Calculated values of the band gap and effective hole mass are reported for 7 crystals of space group P3m1 that contain carbon. VASP 6.6.1 was used throughout, with r2SCAN as the method. The structures used here were obtained from a preceding relaxation with PBEsol. The mean atomic mass was obtained from the formula and not from the calculations.

```
crystal      band gap (eV)  hole mass (mₑ)  mean atomic mass (u)
HfSi3C4                1.2            0.41                    39
Si9GePb2C12            2.1            0.64                    37
Si5PbC6                0.5            0.62                    35
HfSi5C6                1.3            0.74                    33
Si4SnC5                1.1            0.59                    29
ZrSi3C4                0.8            0.26                    28
TiSi3C4                1.3            0.64                    23
```

In most cases, the effective hole mass is larger where the band gap is larger. A deviation is observed for HfSi3C4 compared with Si5PbC6. Its band gap is larger (1.2 eV against 0.5 eV), but its effective hole mass (0.41 mₑ) is smaller than that of Si5PbC6 (0.62 mₑ). Of all entries, HfSi5C6 shows the largest effective hole mass (0.74 mₑ) and ZrSi3C4 the smallest (0.26 mₑ).